We calculated the defect formation energy, maximum shift of a host atom and outward shift of the neighbours of 8 indium vacancies with PBEsol in Quantum ESPRESSO 7.5. The table reports the results.

```
crystal      crystal structure                                       defect  defect formation energy (eV)  max. shift of a host atom (Å)  mean outward shift of neighbours (Å)
GaInP2                    P3m1                 In vacancy, cell of 35 atoms                           3.6                            0.5                                -0.376
InAs                  wurtzite                 In vacancy, cell of 35 atoms                           2.8                            0.4                                -0.344
Hf2InC                P6_3/mmc                 In vacancy, cell of 31 atoms                           3.0                            0.0                                -0.004
Al3Ga3In2N8                 Pm   In vacancy (site 1 of 2), cell of 31 atoms                           5.8                            0.2                                 0.075
GaInO3                     R32                 In vacancy, cell of 39 atoms                           8.0                            0.4                                 0.145
InGaZnO4                   R3m                 In vacancy, cell of 27 atoms                           8.7                            0.3                                 0.204
RbIn6Au4                 P-6m2  In vacancy (11-fold site), cell of 32 atoms                           1.2                            0.2                                -0.060
MgIn2S4                 spinel                 In vacancy, cell of 27 atoms                           4.4                            0.9                                 0.168
```

Of all crystals in the table, the In vacancy in InGaZnO4 has the largest outward shift of the neighbours, at 0.204 Å. The smallest outward shift of the neighbours belongs to the In vacancy in GaInP2, at -0.376 Å. As a rule, a higher defect formation energy goes with a larger outward shift of the neighbours, though the rule need not hold for every pair. The In vacancy in GaInP2 and the In vacancy in RbIn6Au4 form an exception. The defect formation energy of the In vacancy in GaInP2 (3.6 eV) is higher than that of the In vacancy in RbIn6Au4 (1.2 eV). Even so, the outward shift of the neighbours of the In vacancy in GaInP2 (-0.376 Å) is smaller than that of the In vacancy in RbIn6Au4 (-0.060 Å). All defects considered here carry no charge. Their energies are given for exchange of atoms with the pure elements.